Crystals that contain tellurium: mean nearest-neighbour distance, formation energy and density

Let's look at 7 crystals that contain tellurium. We use UPET 0.3.1 with PET-MAD-S 1.6 to calculate their mean nearest-neighbour distance, formation energy and density, and the table sums them up. We work out the mean atomic mass from the formula, so it isn't a result of the calculations.

| crystal | structure | mean atomic mass (u) | mean nearest-neighbour distance (Å) | formation energy (eV/atom) | density (g/cm³) |
|---|---|---|---|---|---|
| Mg6TeSe3S2 | P3m1 | 48 | 2.533 | −1.45 | 3.035 |
| Na2YTe2F | Cmmm | 68 | 2.713 | −1.93 | 3.970 |
| Cd4TeS3 | P3m1 | 84 | 2.577 | −0.73 | 5.077 |
| Cd8Te4SeS3 | P3m1 | 99 | 2.636 | −0.65 | 5.392 |
| GeSn3Te4 | Pm-3m | 117 | 3.148 | −0.19 | 6.251 |
| CuBiTe2 | R3m | 132 | 2.729 | −0.01 | 6.626 |
| Pb6Te3Se2S | C2/m | 151 | 3.116 | −0.59 | 7.898 |

When the density goes up, the formation energy mostly goes up with it. Not every pair follows it. Na2YTe2F has a density of 3.970 g/cm³ and Mg6TeSe3S2 one of 3.035 g/cm³, but the formation energy of Na2YTe2F is −1.93 eV/atom, which is lower than the −1.45 eV/atom of Mg6TeSe3S2. Of all these crystals, Na2YTe2F shows the lowest formation energy at −1.93 eV/atom, while CuBiTe2 reaches −0.01 eV/atom, the highest formation energy here.